We calculate the formation energy, volume per atom and density of 8 crystals that contain germanium with r2SCAN in VASP 6.6.1 and collect the values in the table below. The mean atomic mass does not come from the calculations. It follows from the formula.

```
crystal           formation energy (eV/atom)  volume per atom (Å³)  density (g/cm³)  mean atomic mass (u)
Si3Ge2Pb3C4 (Cm)                       0.679                  17.7            7.039                  74.9
Ge2SnC (P-6m2)                         0.463                  19.5            5.865                  69.0
Si3GeSnC (Cm)                          0.385                  18.9            4.206                  47.9
Zr3Ge4Sn (P-43m)                       0.198                  29.2            4.853                  85.4
Ge3Sn (P-6m2)                          0.058                  25.8            5.413                  84.1
Cd4Ge3SnAs8 (C2)                      −0.159                  26.1            5.511                  86.6
GeSnO4 (R-3m)                         −1.503                  24.6            2.878                  42.6
ZrTi2GeO8 (Cm)                        −3.038                  11.9            4.488                  32.3
```

The table shows a tendency for the mean atomic mass to increase with the volume per atom. GeSnO4 and Si3Ge2Pb3C4 go against this tendency: GeSnO4 has the larger volume per atom (24.6 Å³ against 17.7 Å³), yet its mean atomic mass is lower (42.6 u against 74.9 u). Zr3Ge4Sn has the largest volume per atom in the table, 29.2 Å³, and ZrTi2GeO8 the smallest, 11.9 Å³. The mean volume per atom is 18.7 Å³ for the 3 crystals that contain carbon and 23.5 Å³ for all others.